Using GPAW 26.7.0, the mean nearest-neighbour distance and surface energy of 6 films that contain silicon were calculated with PBEsol. The results are set out in the table below.

```json
[
  {"crystal": "MoSi2(110)", "crystal structure": "I4/mmm", "film": "11.3 Å", "mean nearest-neighbour distance (Å)": 2.547, "surface energy (J/m²)": 2.417},
  {"crystal": "SnSiO4(100)", "crystal structure": "P-42_1m", "film": "8.9 Å", "mean nearest-neighbour distance (Å)": 1.802, "surface energy (J/m²)": 1.087},
  {"crystal": "CsLaSi4(110)", "crystal structure": "C222_1", "film": "6.7 Å", "mean nearest-neighbour distance (Å)": 2.694, "surface energy (J/m²)": 0.205},
  {"crystal": "HfTiSi4(010)", "crystal structure": "Amm2", "film": "3.6 Å", "mean nearest-neighbour distance (Å)": 2.448, "surface energy (J/m²)": 2.223},
  {"crystal": "Mo2Si3Ge(010)", "crystal structure": "Amm2", "film": "6.8 Å", "mean nearest-neighbour distance (Å)": 2.560, "surface energy (J/m²)": 2.269},
  {"crystal": "Si2GeSnC2(100)", "crystal structure": "Imm2", "film": "4.7 Å", "mean nearest-neighbour distance (Å)": 2.005, "surface energy (J/m²)": 1.763}
]
```

Of all the crystals listed, CsLaSi4(110) has the largest mean nearest-neighbour distance (2.694 Å) and SnSiO4(100) the smallest (1.802 Å). There is no obvious connection here between mean nearest-neighbour distance and surface energy.